**Table of effective electron mass and band gap for crystals that contain scandium**

The table below lists the effective electron mass and band gap of 19 crystals that contain scandium, as I calculated them with PBE in CP2K. No calculation was needed for the mean atomic mass, since the formula fixes it.

| crystal | structure | mean atomic mass (u) | electron mass (mₑ) | band gap (eV) |
|---|---|---|---|---|
| ScAsO4 | I-4 | 30.6 | 2.145 | 4.5 |
| Sc2O3 | R-3c | 27.6 | 1.728 | 4.1 |
| CsK2ScV2O8 | P-3m1 | 34.7 | 1.290 | 3.0 |
| LuScTa2O8 | Imm2 | 59.2 | 0.998 | 3.1 |
| LaSc2BiO6 | P4/mmm | 53.4 | 0.794 | 1.6 |
| ScInCu2O4 | P-31m | 43.9 | 0.636 | 1.0 |
| LaLuSc2O6 | P4/mmm | 50.0 | 0.513 | 2.7 |
| Sc3AlN4 | P-43m | 27.2 | 0.459 | 2.4 |
| Sc4Al2GaN7 | R3m | 28.7 | 0.413 | 0.7 |
| Sc4AlInN6 | Cm | 33.8 | 0.399 | 0.8 |
| YScGaN3 | P3m1 | 40.9 | 0.373 | 0.9 |
| Sc4InN5 | R3m | 36.5 | 0.335 | 1.8 |
| YSc2GaN4 | I4/mmm | 38.1 | 0.309 | 0.5 |
| Sc4GaN5 | R3m | 32.0 | 0.304 | 2.4 |
| Sc5Ga2InN8 | P1 | 36.9 | 0.299 | 1.4 |
| Sc3In2N5 | I4/mmm | 43.5 | 0.269 | 0.4 |
| Sc2Ga3InN6 | P3m1 | 41.5 | 0.264 | 0.6 |
| ScGa6InN8 | P-42m | 43.1 | 0.174 | 1.5 |
| ScAl2Ga3As6 | P3m1 | 63.1 | 0.082 | 0.7 |

Where the effective electron mass is larger, the band gap tends to be larger too. The tendency does not hold for ScInCu2O4 and Sc4GaN5. The effective electron mass of ScInCu2O4 is larger (0.636 mₑ against 0.304 mₑ), but its band gap (1.0 eV) is smaller than that of Sc4GaN5 (2.4 eV).

Calculations of this kind do not show whether all of these crystals can be made, and some of them exist only on paper.